Calculations with HSE06 in the unnamed plane-wave code supply the mean nearest-neighbour distance and density of 10 crystals of space group Imm2 that contain nitrogen, and these values make up the table below.

```
crystal	mean nearest-neighbour distance (Å)	density (g/cm³)
Nb2CN	2.214	8.01
ZrTiNbN3	2.158	7.15
ZrTiVN3	2.096	6.44
ZrTiMoN3	2.126	7.42
Sc3GaInN5	2.190	5.78
ZrHfTiN3	2.195	9.04
YSc3InN5	2.264	5.56
Ti2RuMoN2	2.060	7.80
LaSc3InN5	2.236	5.82
Ti2NbMoN2	2.036	6.96
```

Of the crystals in the table, YSc3InN5 has the largest mean nearest-neighbour distance, at 2.264 Å, and Ti2NbMoN2 the smallest, at 2.036 Å. No clear tendency links the density with the mean nearest-neighbour distance in this set of crystals.